Here we have 6 crystals of space group C2/m. For each one the table gives the static permittivity and refractive index. These are calculated values, from PBEsol runs in VASP 6.6.1.

| crystal | static relative permittivity | long-wavelength refractive index |
|---|---|---|
| GaAlN2 | 29.97 | 2.534 |
| HfSi2GeO8 | 17.98 | 2.042 |
| Sc2Ti2O7 | 15.90 | 2.162 |
| Na3YIn2S6 | 15.00 | 2.426 |
| Li2AlGaO4 | 13.43 | 1.849 |
| Mg2ZnC3N6 | 10.92 | 1.964 |

A rough rule holds in this set. A higher refractive index tends to come with a higher static permittivity. Treat it as a tendency only. The trend does not hold for every pair. Compare Na3YIn2S6 with HfSi2GeO8. The refractive index of Na3YIn2S6 is 2.426, that of HfSi2GeO8 is 2.042. But the static permittivity of Na3YIn2S6 is lower, at 15.00 against 17.98. In this set, GaAlN2 has the highest static permittivity: 29.97. Mg2ZnC3N6 lies at the other end, with 10.92.